# Table of density, elastic constant C12 and elastic constant C11 for crystals of space group R-3m

Here are 10 crystals of space group R-3m. The columns show density, elastic constant C12 and elastic constant C11. These are calculated values. The method is PET-OMat-S, and the program is UPET.

```
crystal	density (g/cm³)	C12 (GPa)	C11 (GPa)
Hf2Ti4C5	7.257	165	317
Nb2Ru3	10.403	210	299
CoCuSi4	4.758	114	186
FeCu	8.469	117	186
Co3Ag3Sn2	9.495	91	173
Au3Pd3Sn2	13.126	117	159
CoCu5	7.452	98	125
CdPbSe2	7.410	42	81
HfCdBi2	10.359	54	62
Cd2SbCl	5.664	44	31
```

A higher elastic constant C11 mostly goes with a higher elastic constant C12. The link is not strict. CoCuSi4 and Au3Pd3Sn2 break this trend. CoCuSi4 has the higher elastic constant C11 of the two, 186 GPa against 159 GPa. Yet its elastic constant C12 is lower: 114 GPa against 117 GPa. The mean elastic constant C11 is 58 GPa for the 3 crystals that contain cadmium. It is 206 GPa for the remaining ones.